**Calculated substitution energy and distance to the site's neighbours of point defects in crystals that contain scandium**

Using HSE06 in the unnamed plane-wave code, we calculate the substitution energy and distance to the site's neighbours for each of 11 point defects in crystals that contain scandium. The table shows the values.

| crystal | crystal structure | defect | substitution energy (eV) | mean distance to neighbours (Å) |
|---|---|---|---|---|
| ScTaO4 | P2/c | Bi-doped, cell of 24 atoms | 8.3 | 2.08 |
| Sc3InN2 | P6_3/mmc | C-doped, cell of 36 atoms | 2.4 | 2.25 |
| ScNbO4 | P2/c | Ca-doped, cell of 24 atoms | 4.7 | 2.33 |
| Sc2C | CdI2 type | Mg-doped, cell of 27 atoms | 1.0 | 2.34 |
| Sc2AlSi2 | P4/mbm | Ge-doped, cell of 30 atoms | 1.0 | 2.65 |
| Sc7P3 | P6_3mc | Nb-doped, cell of 40 atoms | 0.0 | 2.66 |
| BaScCuSe3 | Cmcm | Cl-doped, cell of 36 atoms | 0.7 | 2.80 |
| Sc2BiP | P6_3/mmc | Sb-doped, cell of 32 atoms | -0.6 | 2.94 |
| ScInCu | P6_3/mmc | Nb-doped, cell of 36 atoms | 1.2 | 3.03 |
| Sc6In2O | Fm-3m | Pb-doped, cell of 36 atoms | 0.2 | 3.19 |
| Mg3Sc2Ru | P4/mmm | Ca-doped, cell of 54 atoms | 0.2 | 3.27 |

We see distance to the site's neighbours and substitution energy move in opposite directions in most rows: a crystal with a larger distance to the site's neighbours usually has a lower substitution energy. The tendency does not hold for Nb-doped ScInCu and Nb-doped Sc7P3. Although Nb-doped ScInCu has the larger distance to the site's neighbours of the two, 3.03 Å against 2.66 Å, its substitution energy of 1.2 eV is higher than the 0.0 eV of Nb-doped Sc7P3. Ca-doped Mg3Sc2Ru has the largest distance to the site's neighbours in the table, 3.27 Å, and Bi-doped ScTaO4 has the smallest distance to the site's neighbours, 2.08 Å.